## Calculated electron affinity, band gap, maximum atomic spin moment and ionisation energy of single layers

The table lists the electron affinity, band gap, maximum atomic spin moment and ionisation energy of 8 single layers. All values were calculated with LDA in CP2K 2026.2. All structures had first been relaxed with rev-vdW-DF2.

| crystal | electron affinity (eV) | band gap (eV) | max. spin moment of an atom (μB) | ionisation energy (eV) |
|---|---|---|---|---|
| CrCl3 | 5.08 | 1.6 | 3.1 | 6.7 |
| V2NiO6 | 5.94 | 0.6 | 1.5 | 6.6 |
| CrBr3 | 5.06 | 1.4 | 3.2 | 6.4 |
| CrSBr | 5.71 | 0.3 | 3.2 | 6.0 |
| MnBi2S4 | 4.94 | 0.7 | 4.7 | 5.7 |
| MnSnP2S6 | 4.48 | 1.2 | 4.6 | 5.6 |
| CrPS4 | 5.05 | 0.6 | 3.1 | 5.6 |
| CrSiTe3 | 4.73 | 0.5 | 3.5 | 5.3 |

Where the ionisation energy is higher, the electron affinity is mostly larger too. CrCl3 is an exception. Its ionisation energy is higher than that of V2NiO6, 6.7 eV against 6.6 eV. Yet its electron affinity is smaller, 5.08 eV against 5.94 eV. The electron affinity ranges from 4.48 eV for MnSnP2S6 to 5.94 eV for V2NiO6.